For 11 point defects in crystals that contain copper, I calculated the change in volume per atom, density of states near the Fermi level and distance to the site's neighbours with HISS in the unnamed plane-wave code, and the results are in the table below.

| crystal | crystal structure | defect | change in volume (%) | DOS within 0.4 eV of the Fermi level (states/eV per atom) | mean distance to neighbours (Å) |
|---|---|---|---|---|---|
| SrCu2O3 | Cmmm | 5.56% F | 0.9 | 0.212 | 2.1161 |
| Nb2Al3Cu | P6_3/mmc | 25% Pd | 0.9 | 0.232 | 2.5062 |
| TiAlCu2 | Heusler | Ag-doped, cell of 32 atoms | 1.5 | 0.300 | 2.6786 |
| Sr2Cu3O5 | Cmmm | S-doped, cell of 40 atoms | 1.3 | 0.110 | 2.1062 |
| Cu3AsSe4 | I-42m | Mo-doped, cell of 32 atoms | 0.3 | 0.086 | 2.3473 |
| CuPd2Sn | P4/mmm | 25% Pb | 1.4 | 0.304 | 2.8364 |
| Cu3Au | Cu3Au type | Ni-doped, cell of 32 atoms | -1.9 | 0.201 | 2.5819 |
| Cu3Sn | P6_3/mmc | Mn-doped, cell of 24 atoms | 1.8 | 0.217 | 2.7669 |
| Ti2Cu | I4/mmm | 20% Ni | -1.2 | 0.363 | 2.7455 |
| AlCuPt2 | P4/mmm | Si-doped, cell of 32 atoms | -0.3 | 0.171 | 2.6728 |
| Ca2CuO3 | Immm | In-doped, cell of 30 atoms | 3.4 | 0.102 | 2.0206 |

In terms of density of states near the Fermi level, the range runs from 0.086 states/eV per atom for Mo-doped Cu3AsSe4 up to 0.363 states/eV per atom for Ti2Cu with 20% Ni. Crystals with a higher density of states near the Fermi level mostly have a larger distance to the site's neighbours as well, though not in every case. Against this, SrCu2O3 with 5.56% F has a higher density of states near the Fermi level than Si-doped AlCuPt2 (0.212 states/eV per atom against 0.171 states/eV per atom), while its distance to the site's neighbours is smaller: 2.1161 Å against 2.6728 Å.